Below are shear modulus, band gap, minimum optical phonon frequency and mean nearest-neighbour distance for 8 crystals of space group Cc, as obtained from calculations with PBEsol in VASP 6.6.1.

```json
[
  {"crystal": "TaNb2P3", "shear modulus (GPa)": 103, "band gap (eV)": 0.000, "min. optical phonon at Γ (cm⁻¹)": 129.87, "mean nearest-neighbour distance (Å)": 2.515},
  {"crystal": "Si3GeC2", "shear modulus (GPa)": 117, "band gap (eV)": 0.000, "min. optical phonon at Γ (cm⁻¹)": 136.68, "mean nearest-neighbour distance (Å)": 1.978},
  {"crystal": "BaPCl", "shear modulus (GPa)": 12, "band gap (eV)": 0.618, "min. optical phonon at Γ (cm⁻¹)": 59.96, "mean nearest-neighbour distance (Å)": 2.544},
  {"crystal": "Al2GaAs3", "shear modulus (GPa)": 41, "band gap (eV)": 1.343, "min. optical phonon at Γ (cm⁻¹)": 62.38, "mean nearest-neighbour distance (Å)": 2.456},
  {"crystal": "Ti2N2O", "shear modulus (GPa)": 97, "band gap (eV)": 1.389, "min. optical phonon at Γ (cm⁻¹)": 180.55, "mean nearest-neighbour distance (Å)": 1.880},
  {"crystal": "SiSe2", "shear modulus (GPa)": 14, "band gap (eV)": 1.869, "min. optical phonon at Γ (cm⁻¹)": 36.50, "mean nearest-neighbour distance (Å)": 2.293},
  {"crystal": "TiSiN2O", "shear modulus (GPa)": 44, "band gap (eV)": 2.495, "min. optical phonon at Γ (cm⁻¹)": 139.33, "mean nearest-neighbour distance (Å)": 1.711},
  {"crystal": "SiS2", "shear modulus (GPa)": 17, "band gap (eV)": 2.668, "min. optical phonon at Γ (cm⁻¹)": 54.77, "mean nearest-neighbour distance (Å)": 2.136}
]
```

Where the shear modulus is higher, the minimum optical phonon frequency is usually higher too. The tendency does not hold for TaNb2P3 compared with TiSiN2O. With shear modulus values of 103 GPa and 44 GPa, their minimum optical phonon frequencies are 129.87 cm⁻¹ and 139.33 cm⁻¹, so the minimum optical phonon frequency of TaNb2P3 is lower. Of all entries, Si3GeC2 shows the highest shear modulus (117 GPa) and BaPCl the lowest (12 GPa).

With PBEsol, calculated band gaps usually come out smaller than the measured values.